For 11 crystals that contain arsenic we calculated the density of states near the Fermi level, density and volume per atom with PBE in SIESTA, and the table collects the results.

| crystal | structure | DOS within 0.2 eV of the Fermi level (states/eV per atom) | density (g/cm³) | volume per atom (Å³) |
|---|---|---|---|---|
| CdPd5As | P4/mmm | 0.35 | 10.242 | 16.7 |
| NiPtAsI | P3m1 | 0.62 | 9.493 | 19.9 |
| MoAs | I4_1md | 0.76 | 8.520 | 16.7 |
| MoAs | Pnma | 0.64 | 8.476 | 16.7 |
| MnAs | Pnma | 0.74 | 6.750 | 16.0 |
| BePbAs2 | R3m | 0.12 | 6.218 | 24.4 |
| Sr2LaTaAs4 | C2/m | 0.20 | 6.149 | 26.8 |
| CdAs | wurtzite | 0.54 | 5.600 | 27.8 |
| YSc2InAs4 | I4/mmm | 0.18 | 5.380 | 22.9 |
| GaInSbAs | P3m1 | 0.10 | 5.232 | 30.2 |
| B2AsN | P3m1 | 0.03 | 4.583 | 10.0 |

Of all the crystals here, CdPd5As has the highest density, at 10.242 g/cm³, and B2AsN has the lowest, at 4.583 g/cm³. As a rough pattern, crystals with a higher density of states near the Fermi level also tend to have a higher density, though not every pair follows it.

MnAs and CdPd5As go against the trend. MnAs has the higher density of states near the Fermi level of the two (0.74 states/eV per atom versus 0.35 states/eV per atom), but its density of 6.750 g/cm³ is lower than the 10.242 g/cm³ we get for CdPd5As. Look also at CdAs and BePbAs2. Here CdAs has the higher density of states near the Fermi level, 0.54 states/eV per atom against 0.12 states/eV per atom, while its density, at 5.600 g/cm³, is lower than that of BePbAs2, which is 6.218 g/cm³.